### Silver-doped crystals that contain oxygen: gap between filled and empty levels, change in volume per atom and substitution energy

The table below lists the gap between filled and empty levels, change in volume per atom and substitution energy of 13 silver-doped crystals that contain oxygen, which we calculate with PBEsol in the unnamed plane-wave code.

```
crystal    crystal structure                                                               defect  gap between filled and empty levels (eV)  change in volume (%)  substitution energy (eV)
TiSi2O6                   C2                                           Ag-doped, cell of 36 atoms                                       0.0                -1.273                     12.51
Ta2O5                   C2/c                                           Ag-doped, cell of 28 atoms                                       0.5                -0.888                     12.80
Zn3CdSO3                  Pm  Ag-doped, +1.5% biaxial strain in the (001) plane, cell of 32 atoms                                       0.1                 0.002                      2.29
LaYCuAuO4              P-6m2                                           Ag-doped, cell of 48 atoms                                       2.3                 0.593                      0.57
Zn5CdO6                 P3m1                                           Ag-doped, cell of 48 atoms                                       0.0                 1.027                      3.80
SrTiO3                I4/mcm                                           Ag-doped, cell of 40 atoms                                       0.0                 1.075                     11.00
Na2Be2O3              P2_1/c                                           Ag-doped, cell of 28 atoms                                       3.1                 1.178                      2.90
Mg2GeO4               spinel                                           Ag-doped, cell of 56 atoms                                       0.0                 1.418                      6.73
MgZn5O6                 P3m1                                           Ag-doped, cell of 36 atoms                                       0.0                 1.442                      3.89
MgTi2O5                 Cmcm                                           Ag-doped, cell of 48 atoms                                       0.4                 1.492                      6.81
Al2O3                   R-3c                                           Ag-doped, cell of 70 atoms                                       0.6                 1.540                      9.45
LiNbO3                   R3c                                           Ag-doped, cell of 40 atoms                                       2.4                 2.748                      4.13
GeO2                P4_12_12                                           Ag-doped, cell of 24 atoms                                       0.0                 4.170                      7.51
```

In this table, change in volume per atom and gap between filled and empty levels show no clear relation. At the top of the range for change in volume per atom stands Ag-doped GeO2 with 4.170 %. At the bottom stands Ag-doped TiSi2O6 with -1.273 %.

Defect energies on this page are for neutral defects, with atoms exchanged with the pure elements.